## Films with (001) faces: surface energy and mean nearest-neighbour distance

Here we report the surface energy and mean nearest-neighbour distance for 9 films with (001) faces, all calculated with PET-OMat-S using UPET.

| crystal | crystal structure | film | surface energy (J/m²) | mean nearest-neighbour distance (Å) |
|---|---|---|---|---|
| KFeSe2(001) | C2/c | 7.8 Å | 0.36 | 2.554 |
| Cu3Au2(001) | C2/m | 16.7 Å | 1.15 | 2.598 |
| AlGaInN3(001) | P2_1 | 14.6 Å | 1.82 | 1.931 |
| BaZn2(001) | Imma | 6.1 Å | 0.49 | 2.832 |
| In(001) | I4/mmm | 11.2 Å | 0.37 | 3.359 |
| HfTa2C3(001) | I4/mmm | 20.2 Å | 1.34 | 2.211 |
| Co(001) | fcc | 7.0 Å | 2.61 | 2.449 |
| FeSb2(001) | Pnnm | 8.3 Å | 0.93 | 2.506 |
| PdBi2(001) | C2/m | 11.2 Å | 0.33 | 2.832 |

As a rule, though not without exceptions, the mean nearest-neighbour distance is smaller where the surface energy is higher. BaZn2(001) breaks the pattern relative to KFeSe2(001). Its surface energy is higher (0.49 J/m² against 0.36 J/m²), while its mean nearest-neighbour distance is larger (2.832 Å against 2.554 Å). The table's highest surface energy belongs to Co(001) (2.61 J/m²), its lowest to PdBi2(001) (0.33 J/m²).